**Crystals of three elements compared by density of states near the Fermi level and maximum atomic spin moment**

Calculations with RPBE, run in VASP, supplied the density of states near the Fermi level and maximum atomic spin moment of the 10 crystals of three elements collected in the table below. The structures themselves were not optimized in this step but had already been relaxed with PBEsol.

| crystal | structure | DOS within 0.2 eV of the Fermi level (states/eV per atom) | max. spin moment of an atom (μB) |
|---|---|---|---|
| FePd6Pt | P4/mmm | 1.1 | 3.3 |
| Mn3Zn2Au | Cmmm | 0.8 | 3.3 |
| LuCoRh | Imma | 1.1 | 0.9 |
| HfFe2W | P4/mmm | 0.8 | 1.2 |
| HfVS4 | P-4m2 | 0.5 | 1.4 |
| VSO | Pmn2_1 | 0.5 | 0.9 |
| MnRh2Sn | Heusler | 0.5 | 3.8 |
| MnFe2Co | P4mm | 0.7 | 2.6 |
| LaFeNi4 | P-6m2 | 1.0 | 2.6 |
| VSeO | Pmn2_1 | 0.5 | 1.3 |

In this set of crystals, the density of states near the Fermi level does not appear to depend in any clear way on the maximum atomic spin moment.